### Computed lattice parameter a and density of states near the Fermi level for crystals of space group R-3m that contain carbon

Below are calculated values for 9 crystals of space group R-3m that contain carbon. The table gives the lattice parameter a and density of states near the Fermi level, computed with optB86b-vdW in VASP 6.6.1.

```
crystal  a (Å)  DOS within 0.2 eV of the Fermi level (states/eV per atom)
V2GaC    2.922                                                        0.6
Ti2GaC   3.064                                                        0.4
ZrVC2    3.135                                                        0.5
Nb2GaC   3.142                                                        0.4
ZrTiC2   3.201                                                        0.2
ZrTaC2   3.228                                                        0.3
ZrNbC2   3.239                                                        0.3
Hf2GaC   3.270                                                        0.3
ZrHfC2   3.298                                                        0.1
```

As a tendency, the lattice parameter a is smaller in crystals whose density of states near the Fermi level is higher. An exception to the trend: ZrNbC2 has a higher density of states near the Fermi level than ZrTiC2 (0.3 states/eV per atom against 0.2 states/eV per atom), but a larger lattice parameter a (3.239 Å against 3.201 Å). Of the crystals in the table, 5 contain zirconium. They average 3.220 Å in lattice parameter a. The remaining crystals average 3.099 Å.